The following values of densities of states near the Fermi level were calculated for 13 crystals that contain platinum with PBEsol, using FLEUR. The calculations used structures previously relaxed with r2SCAN. The mean atomic mass is derived from the formula of each crystal and is not a calculated quantity.

| crystal | structure | DOS within 0.2 eV of the Fermi level (states/eV per atom) | mean atomic mass (u) |
|---|---|---|---|
| Al4Ni3Pt | P4/mmm | 0.4 | 60 |
| Al4CoCu2Pt | Cmmm | 0.4 | 61 |
| Pd3Pt2Si3Ge2 | P3m1 | 0.4 | 94 |
| AlPt | P2_13 | 0.2 | 111 |
| AlPt | CsCl type | 0.3 | 111 |
| PdPt3Si2Ge2 | Pm | 0.3 | 112 |
| Cu3AgPt2 | P3m1 | 0.4 | 115 |
| NiPt | CsCl type | 1.7 | 127 |
| Pt4GeTe5 | R-3m | 0.5 | 149 |
| Pt3Ru3W2 | P-6m2 | 0.7 | 157 |
| Ag2Pt3 | C2/m | 0.8 | 160 |
| InPt3 | Cu3Au type | 0.8 | 175 |
| Pt5Mo | P-62m | 1.2 | 179 |

The density of states near the Fermi level ranges from 0.2 states/eV per atom for AlPt (P2_13) to 1.7 states/eV per atom for NiPt. Crystals with a higher density of states near the Fermi level tend to have a higher mean atomic mass. The tendency does not hold for Al4Ni3Pt and AlPt (P2_13). Although Al4Ni3Pt has the higher density of states near the Fermi level, 0.4 states/eV per atom compared with 0.2 states/eV per atom, its mean atomic mass of 60 u is lower than the 111 u of AlPt (P2_13). Al4CoCu2Pt and PdPt3Si2Ge2 form a further exception: Al4CoCu2Pt has the higher density of states near the Fermi level (0.4 states/eV per atom against 0.3 states/eV per atom), yet its mean atomic mass is lower than that of PdPt3Si2Ge2 (61 u against 112 u). Crystals that contain aluminium, 4 in number, average a density of states near the Fermi level of 0.3 states/eV per atom. The rest average 0.8 states/eV per atom.